Crystals of space group P6_3/mcm: calculated formation energy, lattice parameter a and density

I ran LDA calculations in VASP 6.6.1 for 9 crystals of space group P6_3/mcm and collected their formation energy, lattice parameter a and density in the table below. Mean atomic masses are taken from the formulas, not from the calculations.

| crystal | mean atomic mass (u) | formation energy (eV/atom) | a (Å) | density (g/cm³) |
|---|---|---|---|---|
| Y2Si3O9 | 29.00 | −3.4767 | 6.42 | 3.718 |
| Lu2Si3O9 | 41.30 | −3.4289 | 6.33 | 5.460 |
| Ti5Si3 | 40.45 | −0.8352 | 7.35 | 4.571 |
| Hf5Si3 | 122.09 | −0.8073 | 7.77 | 11.505 |
| Nb5P6 | 59.12 | −0.7537 | 5.98 | 6.058 |
| Nb5Si3 | 68.60 | −0.6258 | 7.47 | 7.259 |
| Hf3Nb2Ga3 | 116.31 | −0.5054 | 7.78 | 11.043 |
| Hf3Ta2Ga3 | 138.32 | −0.4781 | 7.76 | 13.156 |
| Nb5C6 | 48.78 | −0.1182 | 5.44 | 6.997 |

Crystals with a higher formation energy tend to have a higher density as well, though not in every case. Not every crystal fits. Compared with Hf5Si3, Nb5C6 has a higher formation energy (−0.1182 eV/atom versus −0.8073 eV/atom) but a lower density (6.997 g/cm³ versus 11.505 g/cm³). Crystals that contain silicon (5 of them) average −1.8348 eV/atom in formation energy, while the remaining ones average −0.4638 eV/atom.